Table of refractive index and bulk modulus for crystals that contain titanium

The table lists refractive index and bulk modulus for 6 crystals that contain titanium. All values were calculated at the PBE level with the unnamed code.

```
crystal                    long-wavelength refractive index  bulk modulus (GPa)
Li2TiF6 (P4_2/mnm)                                      1.6                47.5
TiO2 (P3_121)                                           1.9                69.3
SrTiO3 (I4/mcm)                                         2.5               167.5
BaSrTi2O6 (Fm-3m)                                       2.6               166.7
BaTiO3 (cubic perovskite)                               2.6               163.1
TiSiC2 (P3m1)                                           3.5               181.7
```

Where the refractive index is higher, the bulk modulus is usually higher too. Compare BaTiO3 (refractive index 2.6, bulk modulus 163.1 GPa) with SrTiO3 (refractive index 2.5, bulk modulus 167.5 GPa). Here the crystal with the higher refractive index has the lower bulk modulus. Of all entries, TiSiC2 has the highest bulk modulus, 181.7 GPa. Li2TiF6 has the lowest one, 47.5 GPa.